Calculated values of the work function and surface energy are reported for 13 films with (101) faces. GPAW 26.7.0 was used throughout, with PBEsol as the method.

\begin{tabular}{lrrrr}
\hline
crystal & crystal structure & film & work function (eV) & surface energy (J/m²) \\
\hline
W2B(101) & I4/mcm & 9.0 Å & 4.448 & 3.7 \\
CoMo2(101) & I4/mcm & 5.5 Å & 4.624 & 3.4 \\
Ta2Si(101) & I4/mcm & 3.9 Å & 4.202 & 2.7 \\
ZnIr2B2(101) & I4/mmm & 11.5 Å & 4.677 & 2.6 \\
LaCo2P2(101) & I4/mmm & 10.6 Å & 4.505 & 1.5 \\
ZrGeSb(101) & P4/nmm & 10.4 Å & 4.605 & 1.4 \\
BaIr2P2(101) & I4/mmm & 3.8 Å & 4.558 & 1.3 \\
HfTaO4(101) & P4/mmm & 8.6 Å & 3.341 & 1.1 \\
BaNi2As2(101) & I4/mmm & 11.6 Å & 4.192 & 0.8 \\
In(101) & I4/mmm & 13.5 Å & 3.958 & 0.4 \\
Na2Au(101) & I4/mcm & 11.0 Å & 2.851 & 0.4 \\
CuBi2(101) & I4/mcm & 11.0 Å & 4.085 & 0.4 \\
Ba2Mg(101) & I4/mcm & 11.2 Å & 2.480 & 0.4 \\
\hline
\end{tabular}

In most cases, the surface energy is higher where the work function is larger. This tendency does not hold for ZnIr2B2(101) and W2B(101). Although ZnIr2B2(101) has the larger work function of the two (4.677 eV against 4.448 eV), its surface energy, 2.6 J/m², is lower than that of W2B(101), 3.7 J/m².

An additional counterexample is provided by ZrGeSb(101) relative to Ta2Si(101). The larger work function is found for ZrGeSb(101) (4.605 eV, as opposed to 4.202 eV), while the surface energy of ZrGeSb(101), at 1.4 J/m², is lower than that of Ta2Si(101) at 2.7 J/m². A similar work function does not imply a similar surface energy, as shown by Ta2Si(101) (4.202 eV, 2.7 J/m²) and BaNi2As2(101) (4.192 eV, 0.8 J/m²).